# Densities across crystals of space group P4mm that contain germanium

For 15 crystals of space group P4mm that contain germanium, we calculated the densities with PBE in VASP, and the results are gathered in the table below. The mean atomic mass is not a calculated result. It follows directly from the chemical formula.

| crystal | density (g/cm³) | mean atomic mass (u) |
|---|---|---|
| Si5Ge2 | 3.9 | 40.8 |
| NiGe3O4 | 4.6 | 42.6 |
| Al3RuGe2 | 5.4 | 54.5 |
| GeSnO2 | 5.5 | 55.8 |
| GeSn3O4 | 5.7 | 61.6 |
| Na3YbGeSe | 3.6 | 65.6 |
| RuSiGe3 | 5.8 | 69.4 |
| GeSb3O2 | 6.3 | 78.3 |
| PdGe3 | 7.3 | 81.1 |
| LuGe3O | 7.6 | 81.8 |
| DyGe3P | 6.4 | 82.3 |
| Ga2GeTeSe | 5.6 | 83.7 |
| ZrHf2Ge3 | 8.1 | 111.0 |
| Re2GeSe3 | 9.6 | 113.7 |
| W2Ge3 | 10.5 | 117.1 |

There is a general tendency for the mean atomic mass to be higher in crystals whose density is higher. Not every pair follows this. Although Al3RuGe2 has a higher density than Na3YbGeSe (5.4 g/cm³ against 3.6 g/cm³), its mean atomic mass is lower (54.5 u against 65.6 u). Although the atoms in Na3YbGeSe are heavier than in Al3RuGe2, the crystal of Na3YbGeSe is less dense. The volumes per atom explain this completely: 29.85 Å³ for Na3YbGeSe and 16.74 Å³ for Al3RuGe2. Since density depends only on mass and volume per atom, the larger volume decides the matter.